# Calculated Debye temperature and Fermi velocity for crystals with the fluorite structure

Calculations with PBEsol in Quantum ESPRESSO gave the Debye temperature and Fermi velocity listed here. The table holds 8 crystals with the fluorite structure.

| crystal | elastic Debye temperature (K) | mean Fermi velocity (×10⁵ m/s) |
|---|---|---|
| NbH2 | 589 | 5.39 |
| IrSn2 | 220 | 7.65 |
| LaH2 | 338 | 5.08 |
| NiSi2 | 464 | 6.65 |
| VH2 | 815 | 3.56 |
| PdGe2 | 134 | 8.79 |
| GePb2 | 92 | 7.89 |
| SiPb2 | 95 | 7.96 |

As a rule, a higher Debye temperature comes with a lower Fermi velocity. The rule is not strict. The tendency does not hold for PdGe2 and GePb2. The Debye temperature is 134 K for PdGe2 and 92 K for GePb2. The Fermi velocity is 8.79 ×10⁵ m/s for PdGe2 and 7.89 ×10⁵ m/s for GePb2, so higher for PdGe2. The mean Debye temperature is 581 K for the 3 crystals that contain hydrogen, and 201 K for the others. VH2 has the highest Debye temperature, at 815 K. GePb2 has the lowest, at 92 K.